# Crystals that contain potassium: density and minimum optical phonon frequency

This table records the density and minimum optical phonon frequency calculated for 8 crystals that contain potassium. The chgnet package was used with CHGNet 0.3.0 throughout.

| crystal | density (g/cm³) | min. optical phonon at Γ (cm⁻¹) |
|---|---|---|
| K4HfCO6 (Imm2) | 3.353 | 48.8 |
| K2La2Sn3O10 (I4/mmm) | 5.612 | −115.7 |
| KZr2BiO6 (P4/mmm) | 6.026 | −200.5 |
| CsK3Cl4 (Pm-3m) | 2.300 | 29.6 |
| K2La2Hf3O10 (I4/mmm) | 6.731 | −94.2 |
| K2La2Zr3O10 (I4/mmm) | 4.904 | −105.2 |
| K2La2V3O10 (I4/mmm) | 4.903 | 30.7 |
| K2PtC2 (P-3m1) | 4.087 | 53.3 |

Where the minimum optical phonon frequency was higher, the density was usually lower. One counterexample was K2La2Hf3O10, whose minimum optical phonon frequency of −94.2 cm⁻¹ was higher than that of K2La2Sn3O10, at −115.7 cm⁻¹. Its density, 6.731 g/cm³, was nevertheless higher than the 5.612 g/cm³ found for K2La2Sn3O10. Averaged over the 4 crystals that contain lanthanum, the density was 5.537 g/cm³. For the rest it was 3.942 g/cm³. The highest density in the table, 6.731 g/cm³, was found for K2La2Hf3O10. The lowest, 2.300 g/cm³, was found for CsK3Cl4.

Negative entries in the phonon table denoted imaginary frequencies. Their presence indicated that the structure was not stable in the form computed. Some of these crystals exist only on paper, and calculations of this kind could not show whether all of them can be made.